## A table of densities of states near the Fermi level for crystals of space group P-6m2

Here are the densities of states near the Fermi level I calculated for 11 crystals of space group P-6m2, using LDA as implemented in GPAW 26.7.0. For the structures, I took the ones previously relaxed with rev-vdW-DF2. The mean atomic mass in the table is not a result of the calculations but follows directly from the formula.

| crystal | mean atomic mass (u) | DOS within 0.2 eV of the Fermi level (states/eV per atom) |
|---|---|---|
| NbWTe2S2 | 99.34 | 0.664 |
| Al2PCl | 30.10 | 0.277 |
| TaSnTe4 | 135.01 | 0.843 |
| TiMoTe4 | 109.04 | 0.366 |
| PtTeSe | 133.88 | 0.545 |
| ZnPbBiI | 152.12 | 0.273 |
| BeHg2SiC2 | 77.05 | 0.365 |
| TaReSe2S2 | 98.20 | 0.781 |
| CrPCl | 39.47 | 0.791 |
| Tl2SbCl | 141.49 | 0.439 |
| TiNbS4 | 44.84 | 0.551 |

In this set of crystals, knowing the density of states near the Fermi level tells you little about the mean atomic mass.

Calculations of this kind don't show whether all of these crystals can actually be made, and some of them exist only on paper.